We calculated the shear modulus, longitudinal speed of sound and density for 7 crystals of space group Pmn2_1 with PET-MAD-S 1.6 in UPET 0.3.1. The results are given in the table.

| crystal | shear modulus (GPa) | longitudinal speed of sound (km/s) | density (g/cm³) |
|---|---|---|---|
| Sr2Ca2SiGe | 26 | 4.632 | 3.25 |
| InCd2AgS4 | 14 | 3.978 | 4.78 |
| ZrTiSi2 | 91 | 7.133 | 4.98 |
| HgCdTe2 | 13 | 2.918 | 6.66 |
| ZrHfSi2 | 90 | 5.702 | 7.82 |
| Pd2SiSn | 47 | 4.483 | 8.73 |
| OsTeSe | 90 | 4.859 | 10.45 |

At one end of the range stood ZrTiSi2, with a shear modulus of 91 GPa, the highest shear modulus in the table. At the other end stood HgCdTe2, with 13 GPa. The table showed a tendency for the shear modulus to be higher in crystals whose longitudinal speed of sound was higher. This did not hold for Sr2Ca2SiGe and Pd2SiSn. Although the longitudinal speed of sound was higher for Sr2Ca2SiGe (4.632 km/s) than for Pd2SiSn (4.483 km/s), the shear modulus of Sr2Ca2SiGe (26 GPa) was lower than that of Pd2SiSn (47 GPa).